### Volume per atom, density and Young's modulus for a set of crystals that contain zirconium

The volume per atom, density and Young's modulus listed here for 10 crystals that contain zirconium are calculated values (SevenNet-0, SevenNet).

\begin{tabular}{lrrrr}
\hline
crystal & structure & volume per atom (Å³) & density (g/cm³) & Young's modulus (GPa) \\
\hline
ZrW3C2 & P6\_3/mmc & 13.934 & 13.2 & 118.7 \\
Zr3Au4 & R-3 & 20.045 & 12.6 & 50.7 \\
Zr3Nb3Hg2 & P321 & 20.374 & 9.7 & 69.9 \\
Zr6CuAu2 & C2/m & 20.854 & 8.9 & 54.7 \\
Zr4HfP3C2 & R-3m & 16.212 & 6.8 & 206.9 \\
ZrAs & rock salt & 20.581 & 6.7 & 117.7 \\
Ba4ZrHfTi2O12 & I4/mmm & 14.113 & 6.5 & 237.8 \\
Ba3Zr2O7 & I4/mmm & 16.662 & 5.9 & 160.0 \\
ZrSiGeSnO8 & Pmmm & 11.005 & 5.5 & 250.1 \\
Zr2AlC & P6\_3/mmc & 17.592 & 5.2 & 121.1 \\
\hline
\end{tabular}

Of all entries, ZrSiGeSnO8 reaches the highest Young's modulus, 250.1 GPa, while Zr3Au4 has the lowest Young's modulus, 50.7 GPa. A higher Young's modulus generally goes with a smaller volume per atom here, though not in every case. The tendency fails for Zr4HfP3C2 compared with ZrW3C2. Its Young's modulus is higher (206.9 GPa against 118.7 GPa), but its volume per atom is larger (16.212 Å³ against 13.934 Å³). ZrW3C2 and ZrAs have nearly the same Young's modulus (118.7 GPa and 117.7 GPa) but clearly different volumes per atom (13.934 Å³ and 20.581 Å³). Mean Young's modulus: 216.0 GPa for the 3 crystals that contain oxygen, 105.7 GPa for the remaining ones.